# Results for crystals of two elements: volume per atom and isotopically pure lattice thermal conductivity at 300 K

In the table that follows, 15 crystals of two elements are listed together with their volume per atom and isotopically pure lattice thermal conductivity at 300 K. These values were not measured but calculated, with PET-OMAD-S+D3(BJ) in UPET.

| crystal | structure | volume per atom (Å³) | lattice thermal conductivity at 300 K, single isotopes (W/(m K)) |
|---|---|---|---|
| K2Se | antifluorite | 34.5 | 3.53 |
| BaO | P6_3/mmc | 23.8 | 5.91 |
| ZrO2 | P4_2/nmc | 10.9 | 7.07 |
| BaTe | rock salt | 40.0 | 9.19 |
| ZnO | rock salt | 9.5 | 9.86 |
| HfO2 | Pca2_1 | 10.8 | 11.94 |
| SrO | rock salt | 16.3 | 14.22 |
| ZnTe | wurtzite | 27.0 | 18.26 |
| ZnTe | zinc blende | 27.0 | 21.87 |
| MgS | rock salt | 16.7 | 26.75 |
| AlSb | zinc blende | 28.2 | 45.46 |
| ZnS | zinc blende | 18.7 | 54.38 |
| ZnO | zinc blende | 11.6 | 55.06 |
| InP | zinc blende | 24.7 | 58.98 |
| FeS2 | Pnnm | 12.7 | 78.50 |

The isotopically pure lattice thermal conductivity at 300 K ranged from 3.53 W/(m K) for K2Se to 78.50 W/(m K) for FeS2. No clear relation between the isotopically pure lattice thermal conductivity at 300 K and the volume per atom appeared in this table. The mean isotopically pure lattice thermal conductivity at 300 K was 53.21 W/(m K) for the 3 crystals that contain sulfur and 21.78 W/(m K) for the others.